### Calculated elastic constant C33 and formation energy of crystals of four elements

Listed are 14 crystals of four elements with their elastic constant C33 and formation energy, as calculated with SevenNet-l3i5 in SevenNet 0.13.0.

```
crystal      structure  C33 (GPa)  formation energy (eV/atom)
ScGa3Cu4O8       P-3m1     446.92                     -1.5753
SrTiAl2O6       P4/mmm     366.45                     -2.6043
Gd2TiAlO6       P4/mmm     357.66                     -3.1047
Ta3Mo3C2N           P3     343.55                     -0.4374
La2ZnSiO6       P4/mmm     316.49                     -2.7155
Sr3Nb2SnO9      P4/mmm     277.02                     -2.5561
Sc2CuSiN4        P-6m2     212.34                     -0.7607
Sc2CoGeN4        P-6m2     204.92                     -0.6108
KLaHf2Se6       P4/mmm     130.14                     -1.3638
Sc2Co2N3Cl3      P-6m2      80.63                     -0.7368
AlInBiAs           R3m      74.34                     -0.0990
CaZrAu2Sn2         R3m      73.10                     -0.6536
HgSnPb4Se6       P-3m1      67.09                     -0.4622
CdHg2PbSe4        P3m1      60.48                     -0.3569
```

Of the crystals listed, AlInBiAs has the highest formation energy (-0.0990 eV/atom) and Gd2TiAlO6 the lowest formation energy (-3.1047 eV/atom). The elastic constant C33 broadly runs against the formation energy: crystals whose formation energy is higher mostly have a lower elastic constant C33. The tendency does not hold for Ta3Mo3C2N and KLaHf2Se6: the formation energy of Ta3Mo3C2N is higher (-0.4374 eV/atom against -1.3638 eV/atom), while its elastic constant C33 is higher (343.55 GPa against 130.14 GPa). The calculations do not establish whether all of these crystals can be made, and some of them exist only on paper.